The table that follows gives calculated values of minimum direct gap and effective hole mass for 6 crystals that contain niobium. All calculations were run in the unnamed code with PBEsol.

```
crystal         minimum direct gap (eV)  hole mass (mₑ)
LiNbS3 (R3c)                      0.666             0.6
TaNbAg2O6 (R3)                    1.817             1.7
TaNbH2O6 (R3)                     2.860             0.9
Y3NbO7 (Cmcm)                     2.984             2.0
La3NbO7 (Cmcm)                    3.046             2.1
Li2TaNbO6 (R3)                    3.580             2.0
```

Crystals with a larger minimum direct gap tend to have a larger effective hole mass as well. A comparison of TaNbH2O6 with TaNbAg2O6 runs the other way. With 2.860 eV against 1.817 eV, the minimum direct gap of TaNbH2O6 is larger, while its effective hole mass, 0.9 mₑ against 1.7 mₑ, is smaller. The effective hole mass ranges from 0.6 mₑ for LiNbS3 to 2.1 mₑ for La3NbO7.